### Crystals that contain selenium and their calculated band gaps

For 7 crystals that contain selenium, the band gaps were calculated with LDA, using PySCF 2.15.1, and the results are collected in the table. Unlike the other columns, the mean atomic mass needs no calculation. It is fixed by the chemical formula.

```
crystal    structure  band gap (eV)  mean atomic mass (u)
Hg2GeSe4        Ama2          0.000                   113
PdPtSe2S2     P2_1/c          0.208                    87
Hg2GeSe4         I-4          0.271                   113
Hg2GeSe4       I-42m          0.414                   113
CdSe        wurtzite          0.478                    96
AlCu2BSe4        I-4          1.486                    60
K2Se        P6_3/mmc          1.759                    52
```

No crystal here exceeds K2Se in band gap, which reaches 1.759 eV, and none falls below Hg2GeSe4 (Ama2), which comes to 0.000 eV. Crystals with a larger band gap tend to have a lower mean atomic mass.

The tendency does not hold for Hg2GeSe4 (I-42m) compared with PdPtSe2S2. With 0.414 eV its band gap is larger than the 0.208 eV of PdPtSe2S2, while its mean atomic mass of 113 u is higher than 87 u. The 3 crystals that contain germanium have a mean band gap of 0.228 eV, the others one of 0.983 eV.